For 14 point defects in crystals that contain germanium, we calculated the change in volume per atom and maximum atomic spin moment with PBEsol, using GPAW. The results are collected in the following table.

| crystal | crystal structure | defect | change in volume (%) | max. spin moment of an atom (μB) |
|---|---|---|---|---|
| Ge3Sn3N8 | R-3m | In-doped, cell of 28 atoms | 3.1 | 0.05 |
| SiGeN2O | Cm | 25% Al | 3.8 | 0.09 |
| Rb2GeS3 | C2/m | 5.56% Br | 1.5 | 0.16 |
| Si3Ge3N8 | Pm | 12.5% O | 1.4 | 0.20 |
| Si5GeN8 | Pm | 12.5% C | 2.6 | 0.22 |
| GeC | P3m1 | 20% Sb | 12.1 | 0.22 |
| ZrHfGe2O8 | I-4 | F-doped, cell of 24 atoms | 2.4 | 0.23 |
| Ge3N4 | P31c | C-doped, cell of 28 atoms | 0.7 | 0.25 |
| SiGeS4 | I-4 | As-doped, cell of 30 atoms | 0.0 | 0.28 |
| Ge2Se3S | C2 | V-doped, cell of 36 atoms | -0.6 | 0.83 |
| Si2Ge3Sn | Imm2 | V-doped, cell of 30 atoms | -2.0 | 1.13 |
| VGe3 | Pm-3n | 8.33% Si | -1.4 | 1.28 |
| Cu3Ge | P-6m2 | 8.33% Fe | 0.3 | 2.67 |
| SiGe | R3m | 12.5% Mn, +2.4% biaxial strain in the (0001) plane | -0.8 | 2.94 |

The change in volume per atom and the maximum atomic spin moment tend to move in opposite directions: where the change in volume per atom is larger, the maximum atomic spin moment is usually smaller. GeC with 20% Sb and Rb2GeS3 with 5.56% Br go against this tendency. With a change in volume per atom of 12.1 %, GeC with 20% Sb is above Rb2GeS3 with 5.56% Br (1.5 %), while the maximum atomic spin moment of GeC with 20% Sb, 0.22 μB, is larger than that of Rb2GeS3 with 5.56% Br, 0.16 μB. A further case that runs against the tendency: F-doped ZrHfGe2O8 has a larger change in volume per atom than Si3Ge3N8 with 12.5% O (2.4 % and 1.4 %), and still its maximum atomic spin moment is larger, at 0.23 μB compared with 0.20 μB for Si3Ge3N8 with 12.5% O. If you take only the 5 crystals that contain nitrogen, the mean maximum atomic spin moment is 0.16 μB, compared with 1.08 μB for the rest.